**Gap between filled and empty levels and maximum atomic spin moment across a set of nitrogen-doped crystals**

The table below lists the calculated gap between filled and empty levels and maximum atomic spin moment of 9 nitrogen-doped crystals, obtained with PBE in SIESTA 5.4.2.

```
crystal    crystal structure                     defect  gap between filled and empty levels (eV)  max. spin moment of an atom (μB)
NbBiO4                  Pnna  N-doped, cell of 48 atoms                                     0.711                             0.793
Ta2O5                   Cmmm  N-doped, cell of 28 atoms                                     0.590                             0.770
ZrHfSi2O8                I-4  N-doped, cell of 24 atoms                                     1.050                             0.745
SiBi12O20                I23  N-doped, cell of 33 atoms                                     0.424                             0.744
ZrTi3O8                 P2/m  N-doped, cell of 24 atoms                                     0.244                             0.641
BaCaW2O8                 I-4  N-doped, cell of 24 atoms                                     0.655                             0.639
WMoO6                   P4mm  N-doped, cell of 32 atoms                                     0.000                             0.582
CdHClO                P6_3mc  N-doped, cell of 32 atoms                                     0.000                             0.565
In2PO5                   P-1  N-doped, cell of 32 atoms                                     0.368                             0.346
```

Looking down the table, the crystals with a larger maximum atomic spin moment mostly show a larger gap between filled and empty levels as well. N-doped SiBi12O20 does not fit this tendency: its maximum atomic spin moment is larger than that of N-doped BaCaW2O8 (0.744 μB against 0.639 μB), yet its gap between filled and empty levels is smaller (0.424 eV against 0.655 eV).

With a maximum atomic spin moment of 0.745 μB for N-doped ZrHfSi2O8 and 0.744 μB for N-doped SiBi12O20, the two are almost alike in this respect, but their gap between filled and empty levels is quite different: 1.050 eV against 0.424 eV. The maximum atomic spin moment spans from 0.346 μB for N-doped In2PO5 up to 0.793 μB for N-doped NbBiO4.